### Transverse speed of sound and maximum zone-centre phonon frequency without LO shift for a set of crystals of space group Pmmn

Here you find 11 crystals of space group Pmmn. For each of them, the transverse speed of sound and maximum zone-centre phonon frequency without LO shift were calculated with PBEsol in VASP 6.6.1, and the table shows the results.

| crystal | transverse speed of sound (km/s) | max. phonon at Γ, no LO shift (cm⁻¹) |
|---|---|---|
| RuC2 | 3.6 | 1440.90 |
| MgCdO2 | 3.4 | 501.68 |
| NiSi | 3.5 | 415.83 |
| AlNi | 3.4 | 384.45 |
| CoCu | 2.9 | 277.18 |
| MgPbS2 | 2.4 | 272.31 |
| PtRu5 | 3.5 | 264.86 |
| Ru3Sb | 2.5 | 238.57 |
| CuIr | 2.4 | 227.80 |
| CuAg | 1.9 | 208.87 |
| Pb2SeS | 2.0 | 187.65 |

With 3.6 km/s, the transverse speed of sound of RuC2 is the highest in this table. The transverse speed of sound of CuAg, 1.9 km/s, is the lowest. On the whole, the transverse speed of sound rises with the maximum zone-centre phonon frequency without LO shift: where the maximum zone-centre phonon frequency without LO shift is higher, the transverse speed of sound is mostly higher too. One exception is MgCdO2, whose maximum zone-centre phonon frequency without LO shift of 501.68 cm⁻¹ is higher than the 264.86 cm⁻¹ of PtRu5, whilst its transverse speed of sound, 3.4 km/s, is lower than 3.5 km/s. Among the crystals in the table, 3 contain copper. Their mean transverse speed of sound is 2.4 km/s, compared with 3.0 km/s for all others.